The mean nearest-neighbour distance and longitudinal speed of sound of crystals of three elements

I used MACE 0.3.16 with MACE-MPA-0 to calculate the mean nearest-neighbour distance and longitudinal speed of sound for 12 crystals of three elements. The table gives the values I obtained.

```
crystal,structure,mean nearest-neighbour distance (Å),longitudinal speed of sound (km/s)
Zr3CN2,C2/m,2.30,8.21
TiVO4,Pc,1.90,7.72
TiCrN2,P4/nmm,2.06,7.49
Hf3NbO8,Pm-3m,2.19,6.45
FeNi2Rh,Pmm2,2.54,5.98
Ti3Nb2Ru5,P2/m,2.66,5.77
Ta2CoMo,Heusler,2.72,5.14
Na4GeO3,Cc,2.10,4.95
CaMg3Se4,Cm,2.62,4.35
La3MgO,Pm-3m,2.76,3.95
Pd5PtSn8,P2/m,2.75,3.57
Li2MgHg,P4/mmm,2.96,3.02
```

In general I found that a larger mean nearest-neighbour distance goes together with a lower longitudinal speed of sound, but not in every case. For FeNi2Rh and Na4GeO3, the relation is reversed. The mean nearest-neighbour distance of FeNi2Rh is larger (2.54 Å against 2.10 Å), but its longitudinal speed of sound is higher (5.98 km/s against 4.95 km/s).

Likewise, Zr3CN2 has a larger mean nearest-neighbour distance than TiCrN2 (2.30 Å and 2.06 Å), while the longitudinal speed of sound I calculated for Zr3CN2, 8.21 km/s, is higher than the 7.49 km/s I got for TiCrN2. A similar mean nearest-neighbour distance does not mean a similar longitudinal speed of sound here. TiCrN2 and Na4GeO3 have mean nearest-neighbour distances of 2.06 Å and 2.10 Å, but longitudinal speeds of sound of 7.49 km/s and 4.95 km/s.